The table below lists the maximum gap near the Fermi level and change in volume per atom of 10 point defects in crystals that contain carbon. All values were calculated with PBEsol in the unnamed plane-wave code.

| crystal | crystal structure | defect | max. gap near the Fermi level (eV) | change in volume (%) |
|---|---|---|---|---|
| Y2CN2O2 | P6_3/mmc | B-doped, cell of 42 atoms | 3.661 | 0.3 |
| ZnCN2 | I-42d | Ga-doped, cell of 48 atoms | 2.272 | -0.3 |
| CuCSN | R3m | 12.5% Cd | 1.197 | 4.9 |
| SiC | P6_3mc | P-doped, cell of 32 atoms | 0.949 | 3.8 |
| HfSiC2 | Cmc2_1 | Sb-doped, +1.5% biaxial strain in the (10-10) plane, cell of 32 atoms | 0.844 | 1.2 |
| CaC2 | C2/m | Si-doped, cell of 72 atoms | 0.770 | 0.6 |
| Mg2C | antifluorite | 2.5% Se | 0.542 | 1.9 |
| MnCN2 | R-3m | O-doped, cell of 32 atoms | 0.472 | -0.2 |
| SnC | P6_3mc | 25% V, +0.8% biaxial strain in the (0001) plane | 0.453 | -5.2 |
| NiCN2 | Cmcm | O-doped, cell of 32 atoms | 0.264 | 0.9 |

In this table, maximum gap near the Fermi level and change in volume per atom are not related in any clear way. The largest change in volume per atom in the table is found for CuCSN with 12.5% Cd (4.9 %), and the smallest change in volume per atom for SnC with 25% V (-5.2 %).